Change in volume per atom and distance to the site's neighbours for point defects in crystals that contain sulfur

Below are 16 point defects in crystals that contain sulfur with their change in volume per atom and distance to the site's neighbours. All values come from PBE+D3(BJ) calculations run in GPAW 26.7.0.

| crystal | crystal structure | defect | change in volume (%) | mean distance to neighbours (Å) |
|---|---|---|---|---|
| TiS2 | CdI2 type | P-doped, cell of 27 atoms | -1.36 | 2.4365 |
| TiSnS4 | P2/m | Ta-doped, cell of 24 atoms | 1.82 | 2.4648 |
| SiSeS | P3m1 | Ga-doped, cell of 27 atoms | 1.03 | 2.4991 |
| TaWS4 | P-6m2 | 25% Cl | -0.13 | 2.5141 |
| V2SeS3 | P3m1 | 8.33% Br | 1.70 | 2.5415 |
| SnSeS | P-3m1 | 12.5% Ta, −0.8% biaxial strain in the (0001) plane | -0.22 | 2.5467 |
| WMoTeS3 | P3m1 | 16.7% Cl | 0.92 | 2.5801 |
| TaS2 | CdI2 type | Cl-doped, cell of 27 atoms | 1.25 | 2.6210 |
| Ta2PdSe2S4 | Cm | 25% Hf | 1.49 | 2.6342 |
| NbSeS | P3m1 | 25% In | 4.58 | 2.6574 |
| ZrHfSe2S2 | P3m1 | As-doped, +1% biaxial strain in the (0001) plane, cell of 24 atoms | -0.70 | 2.6602 |
| TaNbSe2S2 | P3m1 | 25% As | -0.21 | 2.7232 |
| BiSbS3 | Cm | Pb-doped, cell of 30 atoms | -1.18 | 2.7540 |
| Sn2SeS3 | P3m1 | 16.7% Br, −1% biaxial strain in the (0001) plane | 2.76 | 2.9289 |
| TaMoS4 | P-3m1 | Bi-doped, cell of 36 atoms | 0.75 | 3.0015 |
| ZrHfSe3S | P3m1 | Bi-doped, cell of 24 atoms | 0.67 | 3.0291 |

Bi-doped ZrHfSe3S has the largest distance to the site's neighbours, at 3.0291 Å. P-doped TiS2 has the smallest, at 2.4365 Å. The change in volume per atom and the distance to the site's neighbours show no clear relation in this table.